### Calculated effective hole mass and minimum direct gap, crystals of three elements

I computed effective hole mass and minimum direct gap for 16 crystals of three elements with LDA, using CP2K. The results are in the table. Before computing the values, I relaxed the structures with r2SCAN+D3(BJ).

\begin{tabular}{lrrr}
\hline
crystal & structure & hole mass (mₑ) & minimum direct gap (eV) \\
\hline
Ga5InSe6 & Cm & 0.18 & 0.547 \\
In2TeSe & C2/m & 0.25 & 0.559 \\
MoSeS & P-3m1 & 0.81 & 0.718 \\
GaInS2 & P6\_3mc & 0.28 & 0.768 \\
Ga4Se3S & Cm & 0.26 & 0.857 \\
B2PN & Amm2 & 0.48 & 1.264 \\
Mo2TeS3 & Cm & 0.95 & 1.303 \\
Mo5Te2Se8 & Cm & 0.99 & 1.333 \\
MoSeS & Cm & 0.83 & 1.379 \\
MgSn5O6 & P4mm & 1.25 & 1.423 \\
MoTeS & R3m & 0.85 & 1.446 \\
MgSn3O4 & I4mm & 0.92 & 1.665 \\
Ga2Ge4O11 & P-1 & 3.72 & 1.849 \\
ZnGe2H6 & P2\_1/c & 1.02 & 2.664 \\
ZnSi2H6 & P2\_1/c & 1.30 & 2.707 \\
InB6N7 & Fmm2 & 1.16 & 3.263 \\
\hline
\end{tabular}

A larger minimum direct gap tends to go with a larger effective hole mass, though not in every case. MoTeS and Mo5Te2Se8 go against this. MoTeS has the larger minimum direct gap (1.446 eV against 1.333 eV), yet its effective hole mass is smaller: 0.85 mₑ against 0.99 mₑ. I split the table: 3 crystals contain oxygen, with a mean effective hole mass of 1.96 mₑ. The rest have a mean of 0.72 mₑ.